The table lists bulk modulus and mean nearest-neighbour distance for 7 crystals of three elements. All values were calculated with PBE in Quantum ESPRESSO.

| crystal | structure | bulk modulus (GPa) | mean nearest-neighbour distance (Å) |
|---|---|---|---|
| Li4SeS | R-3m | 37 | 2.5007 |
| GaIn2Sb3 | I-4m2 | 39 | 2.7907 |
| Ga4BiSb3 | P-4m2 | 40 | 2.7077 |
| LiGaF4 | P-43m | 40 | 1.8199 |
| In2SbP | P-4m2 | 46 | 2.6867 |
| YAuSn | half-Heusler | 81 | 2.9190 |
| Sc3TiN4 | Pm-3m | 217 | 2.2179 |

The mean nearest-neighbour distance ranges from 1.8199 Å for LiGaF4 to 2.9190 Å for YAuSn. In this table, the mean nearest-neighbour distance does not follow the bulk modulus in any clear way.